**The volume per atom and density of crystals of four elements**

For 10 crystals of four elements, we calculated the volume per atom and density with MACE-MPA-0, using MACE. The results are collected in the table below. The mean atomic mass needs no calculation beyond the formula of each crystal.

| crystal | structure | mean atomic mass (u) | volume per atom (Å³) | density (g/cm³) |
|---|---|---|---|---|
| YScAlN3 | I4mm | 33.8 | 12.0 | 4.67 |
| La2ScTiO6 | P4/mmm | 46.7 | 12.9 | 6.02 |
| KGe2BiO6 | I-42m | 48.9 | 11.5 | 7.09 |
| Ba2ScBiO6 | R-3 | 62.5 | 15.3 | 6.78 |
| PbSb2S3O3 | Cm | 66.1 | 20.1 | 5.46 |
| AlGaCu2Se4 | I-4 | 67.5 | 22.5 | 4.99 |
| TiTaPd2Si4 | Pm | 69.2 | 14.8 | 7.75 |
| LuCoCuP2 | I-4m2 | 71.9 | 13.8 | 8.62 |
| Ca8Bi3PO2 | Amm2 | 72.2 | 26.3 | 4.56 |
| AlGa2InAs4 | Cm | 72.6 | 25.2 | 4.79 |

The volume per atom and the mean atomic mass largely go together in this set: a larger volume per atom usually comes with a higher mean atomic mass. One exception is given by PbSb2S3O3 and LuCoCuP2: the volume per atom is larger for PbSb2S3O3 (20.1 Å³) than for LuCoCuP2 (13.8 Å³), while the mean atomic mass is lower for PbSb2S3O3 (66.1 u) than for LuCoCuP2 (71.9 u).